Results for films with (10-10) faces: density of states near the Fermi level and work function

The table lists the density of states near the Fermi level and work function of 8 films with (10-10) faces, all calculated with PBEsol in GPAW 26.7.0. The crystal structures had been relaxed with LDA before these calculations.

```
crystal         crystal structure                    film  DOS within 0.2 eV of the Fermi level (states/eV per atom)  work function (eV)
MoP(10-10)                      –   8 Å, P at the surface                                                       0.66                4.84
CoRe3(10-10)             P6_3/mmc                   9.2 Å                                                       0.86                4.82
Mo3AsP2(10-10)                  –  8 Å, As at the surface                                                       0.61                4.72
CoAgSb2(10-10)              P-3m1                   3.5 Å                                                       1.17                4.54
TaMoN2(10-10)               P-3m1                   9.9 Å                                                       0.39                4.33
Mo3P2C(10-10)                   –   8 Å, C at the surface                                                       0.63                4.32
CoSn(10-10)                P6/mmm                   6.0 Å                                                       0.98                4.17
Hf2CN(10-10)                P-3m1                  10.9 Å                                                       0.49                3.44
```

We find no clear link between the density of states near the Fermi level and the work function for this set of crystals. Averaged over the 3 crystals that contain cobalt, the density of states near the Fermi level is 1.00 states/eV per atom. The remaining crystals average 0.56 states/eV per atom. The density of states near the Fermi level is highest for CoAgSb2(10-10) at 1.17 states/eV per atom and lowest for TaMoN2(10-10) at 0.39 states/eV per atom.